Values of surface energy and ionisation energy for films with (11-20) faces

Listed here are 7 films with (11-20) faces together with their surface energy and ionisation energy. All values were obtained from PBEsol calculations carried out in VASP.

```
crystal         crystal structure    film  surface energy (J/m²)  ionisation energy (eV)
Na2PdC2(11-20)              P-3m1   8.9 Å                    0.4                   3.730
GaInO3(11-20)                 R3c   5.3 Å                    1.2                   6.788
Si2GeC(11-20)                P3m1   3.5 Å                    0.8                   4.730
NaNbO3(11-20)                 R3c  11.0 Å                    0.9                   6.530
HfC(11-20)                 P6_3mc   5.7 Å                    2.1                   3.506
ZnCoSO(11-20)                P3m1   6.9 Å                    0.1                   5.194
AlP(11-20)               wurtzite   7.7 Å                    0.9                   5.874
```

Of the crystals listed, HfC(11-20) has the highest surface energy, at 2.1 J/m², and ZnCoSO(11-20) has the lowest, at 0.1 J/m². A trend linking the surface energy to the ionisation energy cannot be discerned among these values.